Films with (110) faces that contain cobalt: maximum atomic spin moment and work function

The values in the table are not measured but calculated: maximum atomic spin moment and work function for 17 films with (110) faces that contain cobalt, obtained with LDA in SIESTA 5.4.2. The crystal structures used here had been relaxed beforehand with PBEsol.

<table>
<tr><th>crystal</th><th>crystal structure</th><th>film</th><th>max. spin moment of an atom (μB)</th><th>work function (eV)</th></tr>
<tr><td>MnCoNiPt(110)</td><td>Pmm2</td><td>8.5 Å</td><td>3.653</td><td>5.029</td></tr>
<tr><td>MnFeCo2(110)</td><td>P4mm</td><td>5.1 Å</td><td>3.608</td><td>4.680</td></tr>
<tr><td>FeCo2Ni(110)</td><td>P4/mmm</td><td>6.9 Å</td><td>2.918</td><td>4.693</td></tr>
<tr><td>FeCo2Ge(110)</td><td>Heusler</td><td>6.0 Å</td><td>2.898</td><td>4.862</td></tr>
<tr><td>Mn5Al3Co10Sn2(110)</td><td>–</td><td>10 Å, Sn at the surface</td><td>2.851</td><td>4.643</td></tr>
<tr><td>FeCo(110)</td><td>CsCl type</td><td>4.0 Å</td><td>2.782</td><td>4.907</td></tr>
<tr><td>ZnCrFeCo(110)</td><td>F-43m</td><td>4.1 Å</td><td>2.742</td><td>4.450</td></tr>
<tr><td>CoNi2Pt3(110)</td><td>P4/mmm</td><td>3.8 Å</td><td>1.984</td><td>5.589</td></tr>
<tr><td>AlCo2Cu2(110)</td><td>Imm2</td><td>8.3 Å</td><td>1.501</td><td>4.931</td></tr>
<tr><td>AlCo2Rh(110)</td><td>Pmmm</td><td>4.2 Å</td><td>1.495</td><td>4.942</td></tr>
<tr><td>Co2NiMo2(110)</td><td>I4/mmm</td><td>3.7 Å</td><td>1.301</td><td>4.442</td></tr>
<tr><td>Al13Co6Ni3Pt2Ir6(110)</td><td>–</td><td>8 Å, Pt at the surface</td><td>1.062</td><td>4.854</td></tr>
<tr><td>Al2CoRu(110)</td><td>P4/mmm</td><td>6.2 Å</td><td>0.428</td><td>4.876</td></tr>
<tr><td>TiCo2Sn(110)</td><td>Heusler</td><td>6.4 Å</td><td>0.002</td><td>4.294</td></tr>
<tr><td>CoMoSi(110)</td><td>half-Heusler</td><td>3.9 Å</td><td>0.002</td><td>4.685</td></tr>
<tr><td>CoNiSi2(110)</td><td>Pmm2</td><td>8.6 Å</td><td>0.000</td><td>5.035</td></tr>
<tr><td>TiCo(110)</td><td>CsCl type</td><td>6.2 Å</td><td>0.000</td><td>4.048</td></tr>
</table>

If we sort the crystals by work function, the maximum atomic spin moment goes up and down without a clear pattern. Splitting the table helps: the 3 crystals that contain manganese average 3.371 μB in maximum atomic spin moment, while the others average 1.365 μB. Look at Mn5Al3Co10Sn2(110) (work function 4.643 eV, maximum atomic spin moment 2.851 μB) and CoMoSi(110) (work function 4.685 eV, maximum atomic spin moment 0.002 μB): close in the one, clearly apart in the other.